The table lists the outward shift of the neighbours, defect formation energy and maximum shift of a host atom of 13 point defects in crystals that contain oxygen, calculated with PET-OMat-S in UPET 0.3.1.

```
crystal     crystal structure                                                                             defect  mean outward shift of neighbours (Å)  defect formation energy (eV)  max. shift of a host atom (Å)
ScIn3O6                    R3                                  Sc-on-In antisite (site 2 of 3), cell of 30 atoms                                 −0.06                         −4.89                          0.072
La2LuY3O9                  Cm                                   Lu-on-Y antisite (site 3 of 3), cell of 30 atoms                                 −0.04                         −0.23                          0.081
InCuO2                   R-3m        In-on-Cu antisite, −2% biaxial strain in the (0001) plane, cell of 28 atoms                                  0.19                          0.28                          0.202
NaLiNb2O6                  R3                                                Na-on-Li antisite, cell of 40 atoms                                  0.08                          0.36                          0.131
Cu7AgO4                  P2/m                                         Cu vacancy (site 2 of 4), cell of 23 atoms                                 −0.07                          0.55                          0.117
La2O3                   P-3m1  O vacancy (4-fold site), −1% biaxial strain in the (0001) plane, cell of 29 atoms                                  0.06                          0.71                          0.182
Al2O3                    C2/m                                          O vacancy (site 3 of 3), cell of 29 atoms                                 −0.04                          1.72                          0.212
ZnO                 rock salt                                                       Zn vacancy, cell of 31 atoms                                  0.15                          3.46                          0.154
CdO                  wurtzite                                                       Cd vacancy, cell of 35 atoms                                  0.34                          4.88                          0.866
GaIn3Cu4O8              P-3m1                                         In vacancy (site 2 of 2), cell of 47 atoms                                  0.26                          5.83                          0.265
Mg2SiO4                spinel                                                       Mg vacancy, cell of 55 atoms                                  0.11                          7.75                          0.150
GaIn3O6                    R3                                         In vacancy (site 1 of 3), cell of 39 atoms                                  0.17                          8.14                          0.196
CuAgPO4                P2_1/c                                                 Ag-on-P antisite, cell of 28 atoms                                  0.47                          9.18                          0.936
```

The largest and smallest values of defect formation energy are found for the Ag-on-P antisite in CuAgPO4 (9.18 eV) and the Sc-on-In antisite in ScIn3O6 (−4.89 eV) respectively. The maximum shift of a host atom mostly increases along with the defect formation energy, with some exceptions. The tendency does not hold for the Mg vacancy in Mg2SiO4 and the In-on-Cu antisite in InCuO2. Although the Mg vacancy in Mg2SiO4 has a higher defect formation energy (7.75 eV against 0.28 eV), its maximum shift of a host atom is smaller (0.150 Å against 0.202 Å). The energies refer to neutral defects and to exchange of atoms with the pure elements.